This table gives calculated values, not measured ones: the formation energy and effective hole mass of 6 crystals of space group P-3m1, obtained with PBEsol in SIESTA.

| crystal | formation energy (eV/atom) | hole mass (mₑ) |
|---|---|---|
| Nb2SnO6 | -2.328 | 1.571 |
| MgPb2SeS2 | -0.868 | 0.232 |
| YAl2InO6 | -2.862 | 1.562 |
| YGa2InO6 | -2.331 | 1.855 |
| Nb2GeO6 | -2.285 | 1.505 |
| CdPb2SeS2 | -0.600 | 0.427 |

The formation energy ranges from -2.862 eV/atom for YAl2InO6 to -0.600 eV/atom for CdPb2SeS2. Where the formation energy is higher, the effective hole mass is mostly smaller. Nb2SnO6 departs from this tendency: its formation energy is higher than that of YAl2InO6 (-2.328 eV/atom against -2.862 eV/atom), yet its effective hole mass is larger (1.571 mₑ against 1.562 mₑ).